Calculations with mBEEF in VASP gave the density and volume per atom listed here for 15 crystals that contain indium. The mean atomic mass is taken from the formula rather than from the calculations.

```
crystal,structure,density (g/cm³),mean atomic mass (u),volume per atom (Å³)
Al2In4Sb5P,P3m1,5.1,96.1,31.5
La3InO,Pm-3m,7.0,109.5,25.8
In2Au2Sn,P-3m1,10.6,148.5,23.3
InAu2,I4/mmm,14.9,169.6,18.8
InAu6Sb,Pmm2,16.0,177.3,18.4
InAsF6,R-3,4.0,38.0,15.9
ScIn3N4,P-43m,6.0,55.7,15.4
Al2In4PN5,P3m1,5.6,51.2,15.2
GaIn3N4,P-43m,6.7,58.8,14.5
YScIn2N4,R3m,6.8,52.4,12.9
YScIn2N4,P2/m,6.8,52.4,12.8
LuScIn2N4,P2/m,8.4,63.2,12.6
In3BN4,P-43m,6.8,51.4,12.5
ScAlIn2N4,P2/m,6.6,44.7,11.3
InBN2,P-4m2,6.4,38.4,10.0
```

Across the table, the density tends to be higher in crystals whose mean atomic mass is higher. The tendency does not hold for Al2In4Sb5P and In3BN4. Although the mean atomic mass of Al2In4Sb5P, 96.1 u, is higher than that of In3BN4, 51.4 u, its density of 5.1 g/cm³ is lower than the 6.8 g/cm³ of In3BN4. Al2In4Sb5P is less dense than In3BN4 even with heavier atoms. Density equals mean atomic mass over volume per atom, and the atoms of Al2In4Sb5P occupy more space (31.5 Å³ against 12.5 Å³). That volume difference is the cause. The 3 crystals that contain gold have a mean density of 13.8 g/cm³, the others one of 6.3 g/cm³.